### Degree of spin polarisation near the Fermi level and density of states near the Fermi level of crystals that contain iron

This table holds 9 crystals that contain iron. Each row gives the degree of spin polarisation near the Fermi level and density of states near the Fermi level, calculated with rSCAN in Quantum ESPRESSO. The geometries are those relaxed with PBEsol, not with the method used for the values.

| crystal | degree of spin polarisation (%) | DOS within 0.2 eV of the Fermi level (states/eV per atom) |
|---|---|---|
| MnFe3 (P4/mmm) | 0 | 0.9 |
| FeCo (CsCl type) | 4 | 0.3 |
| Fe2PdPt (Pmmm) | 60 | 0.6 |
| Fe6NiPt (P4/mmm) | 61 | 0.6 |
| Mn2FeNi (P4/mmm) | 63 | 0.6 |
| FePd (CsCl type) | 73 | 1.1 |
| FePt (CsCl type) | 73 | 1.1 |
| FeO (rock salt) | 99 | 0.5 |
| La2MnFeO6 (R-3) | 100 | 0.2 |

The density of states near the Fermi level neither rises nor falls in any clear way with the degree of spin polarisation near the Fermi level here.